**Computed minimum direct gaps for crystals of space group Fm-3m**

The table collects PBEsol results from Elk for the minimum direct gaps of 6 crystals of space group Fm-3m. The calculations start from structures relaxed with PBE. We take the mean atomic mass from the formula, so it does not depend on the calculations.

```
crystal,minimum direct gap (eV),mean atomic mass (u)
Tl2SiF6,4.9,61.2
Cs2LiLaCl6,4.5,62.4
Li3As,2.3,23.9
Li3Sb,2.3,35.6
Li3Bi,0.9,57.4
Cs3Sb,0.9,130.1
```

Across the table, the mean atomic mass does not follow the minimum direct gap in any clear way.